### Calculated mean nearest-neighbour distance and formation energy of crystals that contain nickel

We calculate the mean nearest-neighbour distance and formation energy of 20 crystals that contain nickel with PBEsol, using VASP, and collect the results in the table below.

| crystal | structure | mean nearest-neighbour distance (Å) | formation energy (eV/atom) |
|---|---|---|---|
| KNaNiF4 | I4mm | 2.11 | -2.2713 |
| NiAsO3 | R3c | 1.88 | -0.9168 |
| NiPt3Si4 | Cm | 2.36 | -0.7037 |
| NiIrSi2 | Pmn2_1 | 2.35 | -0.6883 |
| Co2NiSi6 | Cmcm | 2.30 | -0.5704 |
| Co2NiRuSi8 | P2/m | 2.31 | -0.4977 |
| Ni2Pt2SiGe3 | Pm | 2.38 | -0.4957 |
| Ni3PtSi4 | R3 | 2.36 | -0.4582 |
| NiPtGe2 | P2_1/m | 2.39 | -0.4480 |
| Ni3PdSi2Sn2 | Pm | 2.36 | -0.4389 |
| TiNiGe2 | Pmn2_1 | 2.44 | -0.3970 |
| HfNiSi4 | P2/c | 2.38 | -0.3340 |
| Ni3Sb4 | C2/m | 2.58 | -0.1896 |
| AlNi2Cu4Pt | R-3m | 2.46 | -0.1336 |
| MnFe3Co2Ni6 | Pm | 2.44 | -0.0118 |
| CoNiTe2 | R-3m | 2.58 | 0.0156 |
| Co5NiIr2 | C2/m | 2.52 | 0.0410 |
| CdNiBi8 | C222 | 2.84 | 0.0492 |
| NiCu4Ag | Pm | 2.49 | 0.0778 |
| Mn3NiAs | P4/mmm | 2.36 | 0.7830 |

CdNiBi8 has the largest mean nearest-neighbour distance in the table (2.84 Å), and NiAsO3 has the smallest mean nearest-neighbour distance (1.88 Å). The data show a broad trend in which the mean nearest-neighbour distance is larger where the formation energy is higher. The tendency does not hold for Mn3NiAs and Ni3Sb4. With a formation energy of 0.7830 eV/atom, Mn3NiAs exceeds Ni3Sb4 (-0.1896 eV/atom) in this respect, but its mean nearest-neighbour distance of 2.36 Å is smaller than that of Ni3Sb4, which is 2.58 Å.